The table lists the minimum direct gaps of 8 crystals that contain tantalum, calculated with r2SCAN in the unnamed plane-wave code. Structural relaxation had been carried out beforehand with PBE. The mean atomic mass is fixed by the formula and is not an output of the calculations.

```json
[
  {"crystal": "Mg4Ta2O9", "structure": "P-3c1", "minimum direct gap (eV)": 4.8, "mean atomic mass (u)": 40},
  {"crystal": "ScTaO4", "structure": "Cmc2_1", "minimum direct gap (eV)": 3.9, "mean atomic mass (u)": 48},
  {"crystal": "YTaO4", "structure": "C2/c", "minimum direct gap (eV)": 4.8, "mean atomic mass (u)": 56},
  {"crystal": "Ta2O5", "structure": "Pmmn", "minimum direct gap (eV)": 3.5, "mean atomic mass (u)": 63},
  {"crystal": "TaSn2SbO6", "structure": "I4/m", "minimum direct gap (eV)": 1.4, "mean atomic mass (u)": 64},
  {"crystal": "LaTaO4", "structure": "P-4m2", "minimum direct gap (eV)": 3.1, "mean atomic mass (u)": 64},
  {"crystal": "TaAgO3", "structure": "C2/c", "minimum direct gap (eV)": 2.5, "mean atomic mass (u)": 67},
  {"crystal": "YTaPb2O6", "structure": "Amm2", "minimum direct gap (eV)": 3.6, "mean atomic mass (u)": 78}
]
```

On the whole, the minimum direct gap is smaller where the mean atomic mass is higher. The tendency does not hold for YTaPb2O6 and TaSn2SbO6. Although YTaPb2O6 has the higher mean atomic mass of the two (78 u, 64 u), its minimum direct gap of 3.6 eV is larger than the 1.4 eV of TaSn2SbO6. Compare Ta2O5 and TaSn2SbO6: the mean atomic mass is 63 u and 64 u, practically the same, but the minimum direct gap is 3.5 eV and 1.4 eV.